Crystals of space group P3m1: formation energy and mean nearest-neighbour distance

The table below lists the formation energy and mean nearest-neighbour distance of 10 crystals of space group P3m1, all calculated with optB88-vdW in SIESTA 5.4.2.

| crystal | formation energy (eV/atom) | mean nearest-neighbour distance (Å) |
|---|---|---|
| Mn2SbBr | −0.01 | 2.644 |
| In4SbP3 | −0.15 | 2.634 |
| Pt2Te2SeS | −0.35 | 2.615 |
| CdHgS2 | −0.58 | 2.586 |
| Ga2In2Se3S | −0.60 | 2.584 |
| Mn2CdHgS4 | −0.62 | 2.472 |
| LaYO3 | −3.84 | 2.334 |
| HfNbW4C6 | −0.20 | 2.208 |
| Ti2NiCN2 | −1.08 | 2.002 |
| ReWMoO9 | −2.15 | 1.889 |

There is a general tendency for the formation energy to be higher where the mean nearest-neighbour distance is larger, with some exceptions. This does not hold for Ga2In2Se3S and HfNbW4C6: the mean nearest-neighbour distance of Ga2In2Se3S is larger (2.584 Å compared with 2.208 Å), but its formation energy is lower, −0.60 eV/atom against −0.20 eV/atom. The same happens with LaYO3 and Ti2NiCN2, where LaYO3 has a larger mean nearest-neighbour distance of 2.334 Å against 2.002 Å for Ti2NiCN2 and still ends up with a lower formation energy, −3.84 eV/atom as opposed to −1.08 eV/atom. The mean nearest-neighbour distance spans from 1.889 Å for ReWMoO9 up to 2.644 Å for Mn2SbBr.